## Density of states near the Fermi level and formation energy for a set of crystals of space group Pmm2

Calculations with PBEsol in GPAW 26.7.0 gave the density of states near the Fermi level and formation energy of 10 crystals of space group Pmm2, which are collected in this table. Unlike the other columns, the mean atomic mass followed directly from the chemical formula.

| crystal | DOS within 0.2 eV of the Fermi level (states/eV per atom) | mean atomic mass (u) | formation energy (eV/atom) |
|---|---|---|---|
| ZnPdPb2 | 0.38 | 146.55 | -0.0425 |
| WSeO6 | 0.38 | 44.85 | -1.0865 |
| Cd3Pt3Sn2 | 0.37 | 144.99 | -0.1745 |
| NiCu5AgPt | 0.48 | 84.92 | 0.0034 |
| FeCo6Pd | 0.92 | 64.48 | 0.0550 |
| GaBSbAs | 0.06 | 69.30 | 0.1801 |
| Li2TiPbSe4 | 0.24 | 73.10 | -0.9211 |
| Mn2CuAgP2 | 0.31 | 57.21 | -0.0724 |
| Al4NiPt2Ir | 0.33 | 93.63 | -0.8354 |
| ZrMoO6 | 0.96 | 35.40 | -1.8931 |

Of the crystals in the table, ZrMoO6 had the highest density of states near the Fermi level, at 0.96 states/eV per atom, and GaBSbAs the lowest, at 0.06 states/eV per atom. Sorting the crystals by mean atomic mass did not bring the densities of states near the Fermi level into any clear order. These calculations did not establish that all of the crystals can be made. Some of them have been described only on paper.